The minimum direct gaps in this table come from LDA calculations in FLEUR and cover 13 crystals with the spinel structure. Structure relaxation was done earlier with PBEsol, and I kept those structures here. The mean atomic mass needs no calculation and follows directly from each formula.

```
crystal  minimum direct gap (eV)  mean atomic mass (u)
Ga2CdS4                      1.5                  54.3
ZnIn2O4                      1.2                  51.3
MgIn2O4                      1.9                  45.4
Al2CdS4                      2.4                  42.1
MgRh2O4                      1.0                  42.0
ZnGa2O4                      2.7                  38.4
ZnAl2S4                      2.3                  35.4
MgSc2S4                      1.4                  34.6
CaAl2S4                      2.5                  31.8
Sc2ZnO4                      2.9                  31.3
ZnAl2O4                      4.0                  26.2
Mg2TiO4                      4.5                  22.9
Mg2SiO4                      5.0                  20.1
```

Of all entries, Mg2SiO4 has the largest minimum direct gap, at 5.0 eV, and MgRh2O4 has the smallest, at 1.0 eV. I see a general tendency for a larger minimum direct gap to go with a lower mean atomic mass.

Al2CdS4 does not fit the trend. Compared with MgSc2S4, its minimum direct gap is larger (2.4 eV against 1.4 eV), while its mean atomic mass is higher (42.1 u against 34.6 u). In the series ZnAl2O4 4.0 eV, ZnGa2O4 2.7 eV, ZnIn2O4 1.2 eV, only one element changes, moving down its group, and the minimum direct gap goes down every time.